Calculated density and volume per atom of crystals that contain sulfur

Using VASP, the density and volume per atom were calculated at the PBE level for 7 crystals that contain sulfur, and the values are summarised in the following table. The column for mean atomic mass requires no calculation, since it is fixed by the formula of each crystal.

| crystal | structure | mean atomic mass (u) | density (g/cm³) | volume per atom (Å³) |
|---|---|---|---|---|
| NdBi2S3 | Cmmm | 109.7 | 6.8 | 26.63 |
| ScGaS | P4/mmm | 48.9 | 3.4 | 23.83 |
| Be2CdS2 | I4/mmm | 38.9 | 2.9 | 22.05 |
| SrLi2GaS4 | I-42m | 37.4 | 2.9 | 21.28 |
| ZnS | zinc blende | 48.7 | 4.0 | 20.20 |
| ZrGa2S2 | P6/mmm | 59.0 | 4.9 | 19.96 |
| PtSeS4 | P-6m2 | 67.0 | 5.7 | 19.56 |

NdBi2S3 shows the largest volume per atom (26.63 Å³) and PtSeS4 the smallest (19.56 Å³). The volume per atom gives no useful indication of the density for the crystals listed here. In g/cm³, the density is 1.6605 times the ratio of the mean atomic mass in u to the volume per atom in Å³. PBE usually gives volumes slightly larger than measured, and so densities slightly too low.